For 14 crystals that contain germanium, the formation energy and maximum atomic spin moment were computed with PBE, using VASP. The results are given in the table. The mean atomic mass is included for reference. It is fixed by the formula, not computed.

```
crystal       structure  formation energy (eV/atom)  mean atomic mass (u)  max. spin moment of an atom (μB)
FePt2Ge2           Cmcm                      -0.274                 118.3                              2.57
Cr6AuGe4           R-3m                       0.135                  72.7                              0.00
InFe2Co4Ge         R-3m                      -0.061                  66.9                              2.88
Y2Fe3SiGe4         C2/c                      -0.516                  66.4                              0.00
Mn2Ga2Ge          P-4c2                       0.085                  64.4                              2.61
VFe6Ge6          P6/mmm                      -0.133                  63.2                              1.95
Sc2Ni3Ge5          Ibam                      -0.509                  62.9                              0.00
MnFeNi2Ge2        P-3m1                      -0.205                  62.2                              3.11
Sc2Cr4Ge5          Ibam                      -0.336                  60.1                              0.98
VFeNiGe           F-43m                      -0.194                  59.5                              1.42
V2Mn2Fe11Ge5       R-3m                      -0.173                  59.5                              2.73
Sc6Ni16Ge7        Fm-3m                      -0.602                  59.2                              0.00
Ca4Co4Si2Ge        Cmcm                      -0.386                  47.7                              1.14
GeFe2O4          spinel                      -1.266                  35.5                              3.58
```

The 3 crystals that contain scandium have a mean maximum atomic spin moment of 0.33 μB, compared with 2.00 μB for the others. Sorting the table by formation energy does not bring the maximum atomic spin moment into any recognizable order.